For 8 crystals of space group P31m that contain carbon, the table shows lattice parameter a and transverse speed of sound. These are results of PET-OMAD-S calculations run in UPET 0.3.1.

| crystal | a (Å) | transverse speed of sound (km/s) |
|---|---|---|
| Hf3Ti2SiC6 | 6.37 | 3.05 |
| Hf3TiSi2C6 | 6.18 | 2.74 |
| Ta5NbC3 | 5.37 | 2.74 |
| Ti5NbC3 | 5.28 | 3.62 |
| TaNbCN | 5.15 | 3.78 |
| TaWCN | 5.05 | 3.80 |
| NbV5C3 | 5.02 | 3.67 |
| TaVCN | 4.97 | 4.08 |

- The lattice parameter a ranges from 4.97 Å for TaVCN to 6.37 Å for Hf3Ti2SiC6.
- On the whole, the transverse speed of sound is lower where the lattice parameter a is larger.
- One exception: Hf3Ti2SiC6 has a larger lattice parameter a than Ta5NbC3, 6.37 Å against 5.37 Å, but a higher transverse speed of sound, 3.05 km/s against 2.74 km/s.
- Among the crystals, the 3 that contain titanium average 5.94 Å in lattice parameter a. The others average 5.11 Å.